### Work function and density of states near the Fermi level across films with (001) faces

The table below lists work function and density of states near the Fermi level for 7 films with (001) faces. All values are calculated, using WC in GPAW. Before these runs, the structures were relaxed with a different method, PBEsol.

| crystal | crystal structure | film | work function (eV) | DOS within 0.2 eV of the Fermi level (states/eV per atom) |
|---|---|---|---|---|
| Sn(001) | – | 9 Å, Sn at the surface | 4.04 | 0.55 |
| V4GaS8(001) | F-43m | 14.4 Å | 5.28 | 0.56 |
| YBi(001) | rock salt | 18.7 Å | 4.08 | 0.13 |
| Li2TiInO4(001) | – | 8 Å, In at the surface | 3.49 | 0.22 |
| Li2AgSn2(001) | I4_1/amd | 5.0 Å | 3.32 | 0.64 |
| TaB(001) | Cmcm | 4.7 Å | 3.95 | 0.38 |
| MnSi(001) | P2_13 | 6.7 Å | 4.37 | 0.59 |

I looked for a relation between density of states near the Fermi level and work function. In this table there isn't a clear one. The highest density of states near the Fermi level in the table belongs to Li2AgSn2(001) (0.64 states/eV per atom). The lowest belongs to YBi(001) (0.13 states/eV per atom).